Calculated electron affinity, band gap and ionisation energy for films that contain tin

Below are the electron affinity, band gap and ionisation energy of 11 films that contain tin. Every value was computed with r2SCAN using the unnamed code. Before these calculations, all structures had been relaxed using PBEsol.

| crystal | crystal structure | film | electron affinity (eV) | band gap (eV) | ionisation energy (eV) |
|---|---|---|---|---|---|
| Ge3Sn(11-20) | P3m1 | 10.4 Å, H-capped | 3.523 | 1.067 | 4.6 |
| SnPb4Se5(11-20) | R-3m | 4.3 Å | 3.166 | 1.625 | 4.8 |
| Si2Ge3Sn(11-20) | P3m1 | 6.1 Å, H-capped | 3.139 | 1.705 | 4.8 |
| GeSn4Te2S3(010) | R3m | 4.2 Å | 3.627 | 1.327 | 5.0 |
| SiGeSn(11-20) | P3m1 | 4.2 Å, H-capped | 2.961 | 2.151 | 5.1 |
| ZnBeGeSnP4(100) | I-4 | 8.1 Å | 4.261 | 0.888 | 5.1 |
| Mg9Zn4Sn2O15(100) | – | 13 Å, Sn at the surface | 4.257 | 0.943 | 5.2 |
| Sn3N4(0001) | P6_3/m | 5.2 Å | 5.536 | 0.291 | 5.8 |
| CdSnO3(11-20) | R-3 | 5.5 Å | 5.100 | 1.835 | 6.9 |
| ZnSnO3(001) | – | 12 Å, O at the surface | 5.936 | 2.193 | 8.1 |
| SnO2(010) | Pbca | 9.7 Å | 6.302 | 2.207 | 8.5 |

Broadly speaking, crystals whose electron affinity is larger mostly have a higher ionisation energy too. One exception is Ge3Sn(11-20) against SiGeSn(11-20): Ge3Sn(11-20) has the larger electron affinity (3.523 eV against 2.961 eV), yet its ionisation energy is lower, at 4.6 eV compared with 5.1 eV. In this set, SiGeSn(11-20) has the smallest electron affinity, at 2.961 eV, and SnO2(010) the largest electron affinity, at 6.302 eV.